For 7 crystals that contain selenium, the table reports the band gap, density and volume per atom, computed at the LDA+SOC level in the unnamed code. Unlike the other columns, the mean atomic mass is obtained from the formula alone.

<table>
<tr><th>crystal</th><th>structure</th><th>mean atomic mass (u)</th><th>band gap (eV)</th><th>density (g/cm³)</th><th>volume per atom (Å³)</th></tr>
<tr><td>WMoSe4</td><td>P-6m2</td><td>99.28</td><td>0.698</td><td>8.47</td><td>19.468</td></tr>
<tr><td>WMoSe2S2</td><td>P3m1</td><td>83.64</td><td>0.634</td><td>7.64</td><td>18.183</td></tr>
<tr><td>Y2Se3</td><td>P-3m1</td><td>82.95</td><td>0.912</td><td>5.50</td><td>25.031</td></tr>
<tr><td>SnSeS</td><td>P6_3mc</td><td>76.58</td><td>0.000</td><td>5.78</td><td>22.012</td></tr>
<tr><td>MoSeS</td><td>P6_3mc</td><td>68.99</td><td>0.630</td><td>6.33</td><td>18.107</td></tr>
<tr><td>ZrSeS</td><td>P6_3mc</td><td>67.42</td><td>0.000</td><td>5.07</td><td>22.099</td></tr>
<tr><td>Al4TeSe2S</td><td>P3m1</td><td>53.19</td><td>0.167</td><td>3.60</td><td>24.522</td></tr>
</table>

- In general, a higher density is accompanied by a smaller volume per atom, with some exceptions.
- WMoSe4 and MoSeS run against the tendency: with a density of 8.47 g/cm³ against 6.33 g/cm³, WMoSe4 has the higher density, whereas its volume per atom, 19.468 Å³ against 18.107 Å³, is larger.
- That WMoSe4 is denser than MoSeS while having more volume per atom is explained by the mass of its atoms. On average they weigh 99.28 u, against 68.99 u in MoSeS.